**Crystals of two elements: Debye temperature, longitudinal speed of sound and shear modulus**

Each row is one of 14 crystals of two elements, with its calculated Debye temperature, longitudinal speed of sound and shear modulus. The method was r2SCAN, and the program was VASP 6.6.1.

```
crystal   structure  elastic Debye temperature (K)  longitudinal speed of sound (km/s)  shear modulus (GPa)
CaB6          Pm-3m                         935.93                                10.6                92.22
Al2Ru          Fddd                         593.51                                 7.4               115.76
Os7Re         P-6m2                         480.82                                 6.0               276.74
SnO2       I4_1/amd                         423.70                                 6.3                55.94
IrO2       I4_1/amd                         404.25                                 5.6                78.86
Si3Ge5         Amm2                         395.83                                 5.8                47.02
HfSe        WC type                         339.59                                 4.8                84.26
YMg       CsCl type                         310.09                                 4.9                27.38
HfH2         I4/mmm                         244.81                                 4.1                25.61
CdPt3    Cu3Au type                         238.09                                 4.0                57.60
PbS       NiAs type                         217.13                                 3.6                28.38
PtTe2          Pa-3                         194.72                                 3.7                28.89
AuPt         P4/mmm                         176.00                                 3.6                34.76
SnS2          I-42d                         165.97                                 2.7                 8.31
```

Shear modulus and Debye temperature go together, as a rule. A higher shear modulus mostly comes with a higher Debye temperature. AuPt breaks the tendency. With 34.76 GPa, its shear modulus is higher than the 25.61 GPa of HfH2. Its Debye temperature of 176.00 K is lower than the 244.81 K of HfH2. At the top for shear modulus stands Os7Re, with 276.74 GPa. At the bottom stands SnS2, with 8.31 GPa.